The values in this table are Poisson's ratio, bulk modulus, elastic constant C33 and formation energy for 9 crystals of space group R3m that contain silicon, calculated in SevenNet at the SevenNet-l3i5 level.

```json
[
  {"crystal": "Co2Ni2RuSi10", "Poisson's ratio": 0.4225, "bulk modulus (GPa)": 171.70, "C33 (GPa)": 229.1, "formation energy (eV/atom)": -0.44},
  {"crystal": "FeNiRu2Si8", "Poisson's ratio": 0.4326, "bulk modulus (GPa)": 148.68, "C33 (GPa)": 235.4, "formation energy (eV/atom)": -0.41},
  {"crystal": "ZrHfSiC", "Poisson's ratio": 0.2838, "bulk modulus (GPa)": 159.35, "C33 (GPa)": 247.8, "formation energy (eV/atom)": -0.83},
  {"crystal": "HfNbSiC", "Poisson's ratio": 0.2944, "bulk modulus (GPa)": 170.54, "C33 (GPa)": 260.3, "formation energy (eV/atom)": -0.71},
  {"crystal": "HfTaSiC", "Poisson's ratio": 0.3021, "bulk modulus (GPa)": 172.13, "C33 (GPa)": 270.1, "formation energy (eV/atom)": -0.70},
  {"crystal": "Ti2SiN", "Poisson's ratio": 0.2991, "bulk modulus (GPa)": 181.05, "C33 (GPa)": 295.5, "formation energy (eV/atom)": -1.24},
  {"crystal": "HfVSiC", "Poisson's ratio": 0.3342, "bulk modulus (GPa)": 199.28, "C33 (GPa)": 312.8, "formation energy (eV/atom)": -0.68},
  {"crystal": "NbWSiC", "Poisson's ratio": 0.3432, "bulk modulus (GPa)": 185.64, "C33 (GPa)": 342.9, "formation energy (eV/atom)": -0.27},
  {"crystal": "NbSi7C8", "Poisson's ratio": 0.2782, "bulk modulus (GPa)": 197.06, "C33 (GPa)": 408.2, "formation energy (eV/atom)": -0.18}
]
```

Crystals with a higher bulk modulus tend to have a higher elastic constant C33 as well, though this is a tendency rather than a strict rule. The trend does not hold everywhere. Co2Ni2RuSi10 has a higher bulk modulus than ZrHfSiC (171.70 GPa vs. 159.35 GPa), and still its elastic constant C33 (229.1 GPa) is lower than that of ZrHfSiC (247.8 GPa). Looking at the bulk modulus, the range runs from 148.68 GPa for FeNiRu2Si8 up to 199.28 GPa for HfVSiC. Replacing one element by the next one down its group gives HfVSiC 199.28 GPa, HfNbSiC 170.54 GPa, HfTaSiC 172.13 GPa, and the bulk modulus shows no steady trend.